Calculations with PBEsol in VASP 6.6.1 give the volume per atom and net spin moment per atom shown here. The set holds 12 crystals of space group P4/mmm.

| crystal | volume per atom (Å³) | net moment per atom (μB) |
|---|---|---|
| VAl2Ge | 14.607 | 0.3 |
| Fe4Co5Ni | 10.845 | 2.0 |
| MnNi2Si | 11.319 | 1.0 |
| Fe13Ni3 | 11.040 | 2.1 |
| TiCrN2 | 8.931 | 0.6 |
| La2NiBiO6 | 13.670 | 0.0 |
| KZr2FeO6 | 13.444 | 0.5 |
| Ti4Co5Ni | 12.070 | 0.1 |
| Fe6PtGe | 11.826 | 1.7 |
| Sr2FeBiO6 | 13.498 | 0.4 |
| Co2IrMo | 12.268 | 0.2 |
| FeCo2Cu | 10.816 | 1.5 |

VAl2Ge has the largest volume per atom in the table, at 14.607 Å³. TiCrN2 has the smallest volume per atom, at 8.931 Å³. As a rule, a larger net spin moment per atom goes with a smaller volume per atom. Some crystals may not follow it. Fe13Ni3 goes against this. Its net spin moment per atom is larger than that of TiCrN2, 2.1 μB against 0.6 μB. Yet its volume per atom is larger: 11.040 Å³ against 8.931 Å³. Of the crystals listed, 3 contain oxygen. On average their volume per atom is 13.537 Å³, against 11.525 Å³ for the rest.